**Crystals that contain zinc: Debye temperature and shear modulus**

Below are 11 crystals that contain zinc. For each one the table gives the Debye temperature and shear modulus, as calculated with Stillinger-Weber in LAMMPS.

\begin{tabular}{lrrr}
\hline
crystal & structure & elastic Debye temperature (K) & shear modulus (GPa) \\
\hline
ZnCd4S5 & Cm & 322.1 & 37.0 \\
Zn6Te2Se3S & C2 & 289.0 & 33.0 \\
Zn5Te2Se3 & Imm2 & 275.9 & 31.9 \\
Zn2Cd2Te2SeS & Pmm2 & 247.2 & 27.5 \\
Zn5Hg2Te6Se & Imm2 & 190.5 & 19.8 \\
Zn3CdHg2Te3Se3 & P31m & 195.2 & 20.7 \\
ZnCd2HgS4 & P1 & 282.6 & 32.5 \\
Zn4Te3S & Cc & 258.3 & 28.3 \\
Zn6Se5S & Cm & 286.1 & 29.7 \\
Zn4Hg2Te4SeS & C2 & 199.0 & 20.9 \\
Zn3CdHg2S6 & P1 & 251.6 & 25.1 \\
\hline
\end{tabular}

A higher shear modulus mostly comes with a higher Debye temperature in this table, though not in every case. Counterexample: Zn5Te2Se3, shear modulus 31.9 GPa, Debye temperature 275.9 K, against Zn6Se5S, shear modulus 29.7 GPa, Debye temperature 286.1 K. The shear modulus is higher for Zn5Te2Se3, the Debye temperature lower. Of all entries, ZnCd4S5 has the highest Debye temperature at 322.1 K, and Zn5Hg2Te6Se has the lowest Debye temperature at 190.5 K.

These results do not show which of the crystals can be made, and some of them have only ever existed on paper.